Calculated formation energy, net spin moment per atom outside the frozen 4f shells and volume per atom of crystals that contain iron

For 13 crystals that contain iron, the formation energy, net spin moment per atom outside the frozen 4f shells and volume per atom were calculated in VASP 6.6.1 at the PBE level and are listed in the table. The mean atomic mass is not a calculated result. It follows from the formula.

| crystal | structure | formation energy (eV/atom) | net moment per atom, without frozen 4f (μB) | volume per atom (Å³) | mean atomic mass (u) |
|---|---|---|---|---|---|
| Nd3Al6Fe2Co | R-3m | -0.344 | 0.416 | 18.6 | 63.77 |
| Ho2Fe5SiC2 | P4/mbm | -0.112 | 0.001 | 11.5 | 66.12 |
| Li2Nd3Fe6 | Im-3m | 0.212 | 1.062 | 17.2 | 71.06 |
| HoFeGe | Pnma | -0.511 | 0.000 | 17.9 | 97.80 |
| PrFe6Sn6 | Cmcm | -0.092 | 1.023 | 17.9 | 91.40 |
| ErMn3Fe3Sn6 | P6mm | -0.104 | 1.022 | 17.7 | 93.22 |
| Sm3Ga2Fe6 | Im-3m | -0.138 | 1.006 | 16.9 | 84.15 |
| Tb2HoFeSn2 | Pnma | -0.492 | 0.176 | 25.7 | 129.34 |
| NdMn2Zn2Fe2 | Pmn2_1 | 0.077 | 0.000 | 16.2 | 70.94 |
| Tm2Ga2Fe15C3 | R-3m | -0.139 | 1.336 | 12.2 | 61.41 |
| ErFeGe | Pmc2_1 | -0.511 | 0.000 | 18.1 | 98.58 |
| Dy4VFe3Sn7 | Pmm2 | -0.251 | 0.047 | 22.7 | 113.30 |
| PrDy2Fe6Ni3 | R-3m | -0.112 | 1.137 | 15.4 | 81.42 |

Across the table the volume per atom ranges from 11.5 Å³ for Ho2Fe5SiC2 to 25.7 Å³ for Tb2HoFeSn2. The mean atomic mass mostly follows the volume per atom. A crystal whose volume per atom is larger usually also has a higher mean atomic mass. The tendency does not hold for Nd3Al6Fe2Co and Sm3Ga2Fe6. With a volume per atom of 18.6 Å³ against 16.9 Å³, Nd3Al6Fe2Co still has a mean atomic mass of 63.77 u, which is lower than the 84.15 u of Sm3Ga2Fe6. Calculated volumes with PBE are usually a little larger than measured ones, leading to slightly low densities.